Calculated distance to the site's neighbours and change in volume per atom of point defects in crystals that contain arsenic

The table below gives calculated values of the distance to the site's neighbours and change in volume per atom for 10 point defects in crystals that contain arsenic. All calculations used PBE as implemented in VASP.

| crystal | crystal structure | defect | mean distance to neighbours (Å) | change in volume (%) |
|---|---|---|---|---|
| NbAs | I4_1md | 10% Zr | 2.6865 | 1.4 |
| In3AsN2 | P6_3mc | 16.7% Si | 2.5554 | -0.6 |
| Ga2InAs2P | P3m1 | 25% S | 2.6022 | 0.7 |
| In4AsP3 | Amm2 | Sb-doped, cell of 32 atoms | 2.7823 | 1.6 |
| In6Sb5As | P-4m2 | Si-doped, cell of 24 atoms | 2.6750 | -1.1 |
| Al2In2SbAs2P | Pmm2 | 25% Se | 2.6982 | 2.1 |
| AlInAs2 | R3m | 7.14% Sn | 2.7171 | 1.7 |
| LaNi2As2 | P4/nmm | 12.5% Si | 2.3525 | -0.4 |
| BAs | I-4m2 | 12.5% C, −0.8% biaxial strain in the (001) plane | 2.0975 | -0.3 |
| SrPtAs | P6_3/mmc | 25% Ca | 3.2359 | -2.5 |

The change in volume per atom ranges from -2.5 % for SrPtAs with 25% Ca to 2.1 % for Al2In2SbAs2P with 25% Se. Comparing the change in volume per atom with the distance to the site's neighbours across the table reveals no clear trend. A mean change in volume per atom of 1.5 % is found for the 3 crystals that contain phosphorus, and one of -0.3 % for all others.